### Calculated density and lattice parameter a for crystals of space group Pmm2 that contain phosphorus

This table contains calculated values of density and lattice parameter a for 8 crystals of space group Pmm2 that contain phosphorus. The calculations used SevenNet-0 and were carried out in SevenNet 0.13.0.

```json
[
  {"crystal": "AlBiAsP", "density (g/cm³)": 5.17, "a (Å)": 4.05},
  {"crystal": "GaInSbP", "density (g/cm³)": 5.00, "a (Å)": 4.13},
  {"crystal": "GaInAsP", "density (g/cm³)": 4.85, "a (Å)": 4.09},
  {"crystal": "La2Ga2SbAsP2", "density (g/cm³)": 4.58, "a (Å)": 4.00},
  {"crystal": "AlGaIn2As2P2", "density (g/cm³)": 4.50, "a (Å)": 4.09},
  {"crystal": "AlGaIn2P4", "density (g/cm³)": 3.98, "a (Å)": 4.04},
  {"crystal": "AlGa3P4", "density (g/cm³)": 3.58, "a (Å)": 3.89},
  {"crystal": "Al3BAs2P2", "density (g/cm³)": 3.24, "a (Å)": 3.71}
]
```

Lattice parameter a ranges from 3.71 Å for Al3BAs2P2 to 4.13 Å for GaInSbP. Crystals with a larger lattice parameter a mostly have a higher density as well. GaInAsP and AlBiAsP deviate from this tendency. GaInAsP has the larger lattice parameter a of the two (4.09 Å against 4.05 Å), yet its density is lower than that of AlBiAsP (4.85 g/cm³ against 5.17 g/cm³). AlBiAsP and AlGaIn2P4 have nearly the same lattice parameter a (4.05 Å and 4.04 Å) but clearly different densities (5.17 g/cm³ and 3.98 g/cm³). For the subset of 4 crystals that contain indium, the average lattice parameter a is 4.09 Å. The complementary subset averages 3.91 Å.